The maximum gap near the Fermi level and maximum atomic spin moment of point defects in crystals that contain zinc

For 10 point defects in crystals that contain zinc we tabulate the maximum gap near the Fermi level and maximum atomic spin moment. These are computed results, obtained with PBE+D3 using SIESTA. The geometries used here come from an earlier relaxation with PBEsol.

| crystal | crystal structure | defect | max. gap near the Fermi level (eV) | max. spin moment of an atom (μB) |
|---|---|---|---|---|
| ZnCdSiO4 | I2_12_12_1 | In-doped, cell of 28 atoms | 1.709 | 0.221 |
| Zn2SeS | R3m | Zn vacancy (next to 3 S and 1 Se), cell of 27 atoms | 2.099 | 0.009 |
| MgZnSn2O6 | R3 | Sn vacancy (site 1 of 2), cell of 39 atoms | 1.762 | 0.563 |
| InGaZnO4 | R3m | In vacancy, cell of 27 atoms | 1.495 | 0.528 |
| ZnIn4CdO8 | F-43m | In vacancy, cell of 27 atoms | 0.917 | 0.502 |
| ZnCdO2 | R3m | Cd vacancy, cell of 27 atoms | 0.317 | 0.328 |
| Mg2Zn3O5 | I-4m2 | Zn vacancy (site 1 of 2), cell of 49 atoms | 1.717 | 0.309 |
| MgZnSiO4 | Imma | Si vacancy, cell of 27 atoms | 2.275 | 0.769 |
| MgZnO2 | R-3m | N-doped, cell of 28 atoms | 2.227 | 0.470 |
| Mg3ZnO4 | C2/m | Mg vacancy (site 1 of 2), cell of 31 atoms | 3.412 | 0.244 |

For the maximum atomic spin moment, the extremes are the Si vacancy in MgZnSiO4 (0.769 μB) and the Zn vacancy in Zn2SeS (0.009 μB), the former being the largest and the latter the smallest. We find no clear pattern linking the maximum gap near the Fermi level to the maximum atomic spin moment in this set.